Work function and maximum atomic spin moment of single layers

Below are work function and maximum atomic spin moment for 7 single layers. The values come from PBEsol calculations run in SIESTA 5.4.2.

| crystal | work function (eV) | max. spin moment of an atom (μB) |
|---|---|---|
| MoSiGe2O6 | 4.00 | 1.515 |
| MnTe | 4.10 | 1.649 |
| CdNi3O4 | 4.28 | 1.003 |
| FeTe | 4.38 | 2.304 |
| FePS3 | 5.00 | 2.795 |
| MnPS3 | 5.18 | 4.312 |
| VCrF6 | 5.97 | 2.776 |

- VCrF6 has the largest work function in the table, 5.97 eV. MoSiGe2O6 has the smallest, 4.00 eV.
- Work function and maximum atomic spin moment tend to rise together. A larger work function usually comes with a larger maximum atomic spin moment.
- Against the trend, CdNi3O4 has a larger work function than MoSiGe2O6, 4.28 eV against 4.00 eV, and a maximum atomic spin moment that is smaller, 1.003 μB against 1.515 μB.